Table of mean nearest-neighbour distance and lattice parameter c for crystals of space group P-6m2 that contain germanium

This table covers 6 crystals of space group P-6m2 that contain germanium. It gives their mean nearest-neighbour distance and lattice parameter c, calculated with vdW-DF-cx. The program was SIESTA.

\begin{tabular}{lrr}
\hline
crystal & mean nearest-neighbour distance (Å) & c (Å) \\
\hline
TiCo6Si2Ge4 & 2.401 & 7.605 \\
SiGe & 2.402 & 6.511 \\
NbCo6Si2Ge4 & 2.409 & 7.647 \\
Si2GeC & 2.112 & 7.014 \\
HfCo6Si2Ge4 & 2.410 & 7.665 \\
GeSiC2 & 1.844 & 6.808 \\
\hline
\end{tabular}

The lattice parameter c is largest for HfCo6Si2Ge4, 7.665 Å, and smallest for SiGe, 6.511 Å. As a rule, the mean nearest-neighbour distance is larger where the lattice parameter c is larger. The rule is not strict. Compare Si2GeC and SiGe. The lattice parameter c of Si2GeC is larger: 7.014 Å against 6.511 Å. But its mean nearest-neighbour distance is smaller: 2.112 Å against 2.402 Å. Split the table. The 3 crystals that contain cobalt average 7.639 Å in lattice parameter c. The others average 6.778 Å.